Band gap and effective electron mass of crystals of four elements

Calculations with RPBE in GPAW 26.7.0 gave band gap and effective electron mass for 12 crystals of four elements. The results are listed below. The crystal structures were relaxed beforehand with PBEsol, a different method. No calculation is needed for the mean atomic mass. The formula gives it.

\begin{tabular}{lrrr}
\hline
crystal & band gap (eV) & electron mass (mₑ) & mean atomic mass (u) \\
\hline
SiGe4SnN8 (C2/m) & 1.5 & 0.21 & 39 \\
SiGeSnN4 (I2\_12\_12\_1) & 1.7 & 0.24 & 39 \\
Cd2SiGeO6 (R3) & 2.2 & 0.25 & 42 \\
LiIn3As2Se2 (P-4m2) & 0.5 & 0.07 & 82 \\
ScNbSi2O8 (I-4m2) & 3.0 & 2.02 & 27 \\
Ga2InAsP2 (P3m1) & 0.9 & 0.07 & 65 \\
Sr2TaGaO6 (Fm-3m) & 4.1 & 1.10 & 52 \\
ZrHf2SnO8 (Pmm2) & 3.0 & 0.53 & 58 \\
Sr2HfSnO6 (I4/m) & 4.4 & 0.40 & 57 \\
Ba2ZrHfO6 (Fm-3m) & 3.4 & 0.49 & 64 \\
LuYSi2O7 (C2) & 5.2 & 0.52 & 39 \\
LiInH2F2 (R3m) & 2.3 & 0.54 & 27 \\
\hline
\end{tabular}

Split the table by whether the crystals contain oxygen. The 7 that do have a mean effective electron mass of 0.76 mₑ. The others have a mean of 0.23 mₑ. A larger effective electron mass mostly goes with a larger band gap. ScNbSi2O8 does not follow this. Its effective electron mass is larger than that of LuYSi2O7, 2.02 mₑ against 0.52 mₑ. Yet its band gap is smaller: 3.0 eV against 5.2 eV.

With RPBE, calculated band gaps are usually too small compared with measurement.